The maximum atomic spin moment and density of states near the Fermi level in the following table are calculated values. They were obtained with WC in SIESTA for 13 point defects in crystals that contain oxygen. The structures used here come from an earlier relaxation with r2SCAN, not with the method of the present calculations.

```
crystal    crystal structure                                     defect  max. spin moment of an atom (μB)  DOS within 0.4 eV of the Fermi level (states/eV per atom)
RuO2                    Pa-3                 Cr-doped, cell of 24 atoms                              2.29                                                      0.566
VO2                 P4_2/mnm                  S-doped, cell of 24 atoms                              1.30                                                      0.407
Cr2NiO4               spinel           O interstitial, cell of 29 atoms                              2.64                                                      0.446
TiV3O8                  Cmmm                 Cl-doped, cell of 24 atoms                              1.20                                                      0.368
LaNiO3                  R-3c                 Sr-doped, cell of 40 atoms                              0.00                                                      0.561
SrRuO3                  Imma                  F-doped, cell of 30 atoms                              1.20                                                      0.543
Ba2NbFeO6             P4/mmm          Cu interstitial, cell of 31 atoms                              3.59                                                      0.226
CoPtO2                  R-3m                                   14.3% Ni                              1.01                                                      0.377
Ba2AlOsO6              Fm-3m                 La-doped, cell of 30 atoms                              1.46                                                      0.334
TaNb2VO8                Cmm2  O vacancy (site 4 of 4), cell of 23 atoms                              2.50                                                      0.477
CaRuPb2O6                R-3        Ca-on-Pb antisite, cell of 30 atoms                              1.39                                                      0.363
TiVO4                P-42_1m                 Bi-doped, cell of 24 atoms                              0.91                                                      0.275
LiNiP2O7                  C2  O vacancy (site 3 of 4), cell of 32 atoms                              1.62                                                      0.214
```

With 0.566 states/eV per atom, the density of states near the Fermi level of Cr-doped RuO2 is the highest in this table. The density of states near the Fermi level of the O vacancy in LiNiP2O7, 0.214 states/eV per atom, is the lowest. For these crystals, knowing the density of states near the Fermi level tells you little about the maximum atomic spin moment. Compare Cr-doped RuO2 and Sr-doped LaNiO3. Their density of states near the Fermi level is almost equal, at 0.566 states/eV per atom and 0.561 states/eV per atom, while the maximum atomic spin moment is 2.29 μB for Cr-doped RuO2 and 0.00 μB for Sr-doped LaNiO3. If you split the table into the 3 crystals that contain ruthenium and the rest, the mean density of states near the Fermi level is 0.491 states/eV per atom for the first group and 0.368 states/eV per atom for the second.